### Summary of net spin moment per atom, work function and density of states near the Fermi level for films that contain vanadium

The table below lists the net spin moment per atom, work function and density of states near the Fermi level of 6 films that contain vanadium, as calculated with LDA in VASP. Prior to these calculations, all structures were relaxed with PBEsol.

| crystal | crystal structure | film | net moment per atom (μB) | work function (eV) | DOS within 0.2 eV of the Fermi level (states/eV per atom) |
|---|---|---|---|---|---|
| Ti4V2Ni3(111) | – | 10 Å, V at the surface | 0.480 | 4.027 | 1.418 |
| VFe(110) | CsCl type | 6.0 Å | 0.003 | 4.826 | 1.058 |
| V2C(11-20) | CdI2 type | 7.2 Å | 0.144 | 3.999 | 0.766 |
| VCo2Sn(110) | Heusler | 8.4 Å | 0.195 | 4.758 | 1.081 |
| VGe2(0001) | P6_222 | 6.6 Å | 0.241 | 4.534 | 1.114 |
| VPt3(100) | I4/mmm | 5.8 Å | 0.299 | 5.322 | 1.257 |

The largest net spin moment per atom in the table belongs to Ti4V2Ni3(111) (0.480 μB). The smallest belongs to VFe(110) (0.003 μB). In general, crystals with a higher density of states near the Fermi level also have a larger net spin moment per atom, although the relation is not strict. This does not hold for VFe(110) and V2C(11-20). The density of states near the Fermi level is 1.058 states/eV per atom for VFe(110) and 0.766 states/eV per atom for V2C(11-20), whereas the net spin moment per atom is 0.003 μB for VFe(110) and 0.144 μB for V2C(11-20), so that the net spin moment per atom of VFe(110) is smaller.